Results for crystals that contain nickel: formation energy, Debye temperature and Poisson's ratio

Below are 15 crystals that contain nickel with their formation energy, Debye temperature and Poisson's ratio, each calculated with PBEsol using the unnamed code.

| crystal | structure | formation energy (eV/atom) | elastic Debye temperature (K) | Poisson's ratio |
|---|---|---|---|---|
| Al4Co3Ni2Ru3 | P2/m | -0.32 | 531.42 | 0.284 |
| Al4Ni3Cu | Cmmm | -0.57 | 519.67 | 0.296 |
| Al4NiIr2Ru | Pmmm | -0.83 | 482.47 | 0.266 |
| GaNi9Ge2 | P-3m1 | -0.34 | 481.70 | 0.304 |
| Zn2Ni6C | Fm-3m | -0.22 | 480.46 | 0.320 |
| Al2Ni3Cu3 | P-4m2 | -0.35 | 476.47 | 0.306 |
| Al3Fe2Ni3 | Amm2 | -0.45 | 442.16 | 0.349 |
| Nb5VNi2 | P-4m2 | -0.07 | 421.81 | 0.313 |
| Ni3PtAs8 | R-3 | -0.35 | 386.08 | 0.277 |
| Ni2Pt2W | C2/m | -0.25 | 361.92 | 0.324 |
| Al2NiPt5 | I4/mmm | -0.67 | 353.90 | 0.310 |
| Ni3PtSi4Ge4 | I4/mmm | -0.36 | 313.26 | 0.376 |
| ThNi2 | cubic Laves | -0.37 | 263.73 | 0.354 |
| CaCoNiSn2 | I-4m2 | -0.29 | 221.26 | 0.379 |
| Ni2AgGe | Heusler | -0.04 | 141.88 | 0.474 |

As a rule, the Poisson's ratio is lower where the Debye temperature is higher, with some exceptions. Against the trend, the Poisson's ratio of Zn2Ni6C is higher than that of Ni3PtAs8, 0.320 against 0.277, although its Debye temperature is higher, 480.46 K against 386.08 K. Averaged over the 6 crystals that contain aluminium, the Debye temperature is 467.68 K. The remaining crystals average 341.34 K. Of all entries, Al4Co3Ni2Ru3 has the highest Debye temperature (531.42 K) and Ni2AgGe the lowest Debye temperature (141.88 K).